Films with (11-20) faces compared by band gap and electron affinity

Calculations with rSCAN in VASP provided the band gap and electron affinity of 10 films with (11-20) faces, which are summarized in the table below. Before these calculations, all structures were relaxed with r2SCAN.

```
crystal	crystal structure	film	band gap (eV)	electron affinity (eV)
GaInP2(11-20)	R3m	6.0 Å	0.81	4.78
InAlSb2(11-20)	P3m1	8.9 Å	1.27	3.90
B2PN(11-20)	R3m	7.2 Å	0.53	4.73
Zn2BeS3(11-20)	P3m1	7.3 Å	3.52	3.02
YTeCl(11-20)	P6_3mc	8.5 Å	2.13	3.48
Al3AsPN(11-20)	P3m1	7.3 Å	1.68	3.89
NaBiS2(11-20)	R-3m	8.1 Å	2.15	2.85
NaYS2(11-20)	R-3m	5.9 Å	2.01	2.76
HgCdTe2(11-20)	P3m1	6.9 Å	1.69	3.88
AlBN2(11-20)	R3m	7.1 Å	2.55	2.52
```

At the upper end of the electron affinity column stands GaInP2(11-20) with 4.78 eV. At the lower end stands AlBN2(11-20) with 2.52 eV. The band gap and the electron affinity tend to move in opposite directions: a larger band gap usually comes with a smaller electron affinity.

Not every pair follows the rule. For Zn2BeS3(11-20) the band gap is 3.52 eV and for NaYS2(11-20) it is 2.01 eV, yet the electron affinity of Zn2BeS3(11-20) (3.02 eV) is larger than that of NaYS2(11-20) (2.76 eV). Averaged over the 3 crystals that contain phosphorus, the electron affinity is 4.47 eV. For the remaining crystals the average is 3.20 eV.